# Table of surface energy and mean nearest-neighbour distance for films that contain cobalt

The following table holds calculated surface energy and mean nearest-neighbour distance for 12 films that contain cobalt. The calculations used MACE-MPA-0 and were run in MACE.

```
crystal         crystal structure    film  surface energy (J/m²)  mean nearest-neighbour distance (Å)
ZnCo2Sn(110)               P4/mmm   8.6 Å                   1.00                                 2.55
Al6Co(100)                   C2/m   4.3 Å                   1.10                                 2.48
MnAlCoSi(110)               F-43m   5.9 Å                   1.53                                 2.40
FeCoSi4(11-20)               R-3m   7.6 Å                   1.54                                 2.29
Co2Cu(001)                   P2/m  18.2 Å                   1.55                                 2.45
CoPd(11-20)               WC type   4.0 Å                   1.74                                 2.44
Fe2CoNi(110)                 Pmmm   4.1 Å                   1.97                                 2.38
Fe3Co2Ni(100)                Cmmm   3.9 Å                   2.07                                 2.38
MnFeCo2(010)                 Imm2   8.0 Å                   2.21                                 2.42
CoRh(11-20)               WC type   5.3 Å                   2.30                                 2.47
BeCo2Si(110)              Heusler   3.8 Å                   2.33                                 2.29
TaCo3(111)             Cu3Au type   6.2 Å                   2.57                                 2.56
```

In this table, the surface energy and the mean nearest-neighbour distance are not related in any clear way. No crystal here exceeds TaCo3(111) in surface energy, and none falls below ZnCo2Sn(110).